Here we collect calculated band gap and maximum atomic spin moment for 16 crystals that contain oxygen. The calculations used HSE06 and were run in the unnamed code. The crystal structures had been relaxed with r2SCAN before these calculations. No calculation was needed for the mean atomic mass, since it follows from the formula.

| crystal | structure | band gap (eV) | max. spin moment of an atom (μB) | mean atomic mass (u) |
|---|---|---|---|---|
| Sr2TiRuO6 | P4/mmm | 0.00 | 1.128 | 42 |
| SrRuO3 | Imma | 0.00 | 1.151 | 47 |
| CaRuO3 | Pnma | 0.00 | 1.187 | 38 |
| Sr3ZrRuO7 | I4mm | 0.00 | 1.217 | 47 |
| SrLaFe2O5 | P4/mmm | 0.00 | 3.942 | 46 |
| BaHfV2O7 | Imma | 0.00 | 1.217 | 48 |
| Ba2TiRuO6 | P4/mmm | 0.00 | 1.124 | 52 |
| Ba2ZrRuO6 | P4/mmm | 0.00 | 1.201 | 56 |
| Ba2HfRuO6 | P4/mmm | 0.00 | 1.202 | 65 |
| VO2 | Pbca | 1.71 | 0.858 | 28 |
| Ti5V3O16 | P1 | 2.34 | 0.827 | 27 |
| KHf2FeO6 | Amm2 | 2.77 | 3.807 | 55 |
| VSnO4 | P-42_1m | 2.84 | 0.885 | 39 |
| TiNiO3 | R-3 | 3.93 | 1.733 | 31 |
| ZrNiO3 | R-3 | 4.68 | 1.752 | 40 |
| Mg4NiO5 | C2/m | 5.27 | 1.729 | 24 |

The maximum atomic spin moment ranges from 0.827 μB for Ti5V3O16 to 3.942 μB for SrLaFe2O5. Knowing the maximum atomic spin moment of a crystal in this table tells you little about its mean atomic mass.